The table holds calculated mean nearest-neighbour distance, minimum direct gap and effective hole mass for 13 single layers. All runs used PBEsol in CP2K.

```
crystal       mean nearest-neighbour distance (Å)  minimum direct gap (eV)  hole mass (mₑ)
Sn2BiPCl2                                  2.4794                    0.340             0.1
Sn2PNCl2                                   2.2653                    0.652             0.3
Sn2SbPCl2                                  2.4673                    0.759             0.2
Sn3Se2S4                                   2.6364                    0.933             0.5
BiSbSe3                                    2.8422                    1.057             0.7
BiSbS3                                     2.7001                    1.221             0.8
Pt2SnTe3SeS2                               2.5332                    1.234             0.6
Sn2AsPCl2                                  2.4366                    1.488             0.2
WMoSe4                                     2.5332                    1.545             0.5
InTe                                       2.8266                    1.641             0.8
HgCl2                                      2.5204                    2.459             1.4
GaS                                        2.3369                    2.735             3.5
SnO                                        2.2737                    3.032             3.4
```

- Crystals with a larger minimum direct gap mostly have a larger effective hole mass as well, though not in every case.
- Compare Sn2AsPCl2 with Sn3Se2S4: Sn2AsPCl2 has the larger minimum direct gap (1.488 eV versus 0.933 eV), but an effective hole mass (0.2 mₑ) that is smaller than that of Sn3Se2S4 (0.5 mₑ).
- Likewise, WMoSe4 and BiSbS3 do not follow the pattern. The larger minimum direct gap belongs to WMoSe4 (1.545 eV vs. 1.221 eV for BiSbS3), while the effective hole mass of WMoSe4, 0.5 mₑ, is smaller than that of BiSbS3, 0.8 mₑ.
- Averaged over the 4 crystals that contain phosphorus, the effective hole mass is 0.2 mₑ, against 1.4 mₑ for the rest.